Each row gives the distance to the site's neighbours and change in volume per atom of one of 7 point defects in crystals that contain tellurium, as calculated with PBE+D3(BJ) in the unnamed code.

| crystal | crystal structure | defect | mean distance to neighbours (Å) | change in volume (%) |
|---|---|---|---|---|
| Sb4Te3Se3 | C2/m | 8.33% Cl | 2.9450 | 1.139 |
| Ga3InTeSe3 | P3m1 | P-doped, −0.75% biaxial strain in the (0001) plane, cell of 32 atoms | 2.3187 | -2.285 |
| Zr2TeSe2S | P3m1 | I-doped, cell of 48 atoms | 2.9569 | 0.438 |
| PtTeSe | P3m1 | 11.1% P | 2.4546 | -1.138 |
| V2TeSeS2 | P3m1 | 8.33% In | 2.8375 | 2.578 |
| Ga3InTe2Se2 | P3m1 | 25% Sn | 2.7243 | 0.468 |
| TaNbTe2S2 | P-6m2 | 25% Br | 2.6416 | -1.030 |

- The largest distance to the site's neighbours in the table belongs to I-doped Zr2TeSe2S (2.9569 Å), the smallest to P-doped Ga3InTeSe3 (2.3187 Å).
- Where the distance to the site's neighbours is larger, the change in volume per atom is mostly larger too.
- I-doped Zr2TeSe2S and V2TeSeS2 with 8.33% In do not fit. The distance to the site's neighbours is larger for I-doped Zr2TeSe2S (2.9569 Å against 2.8375 Å), while the change in volume per atom of I-doped Zr2TeSe2S is smaller (0.438 % against 2.578 %).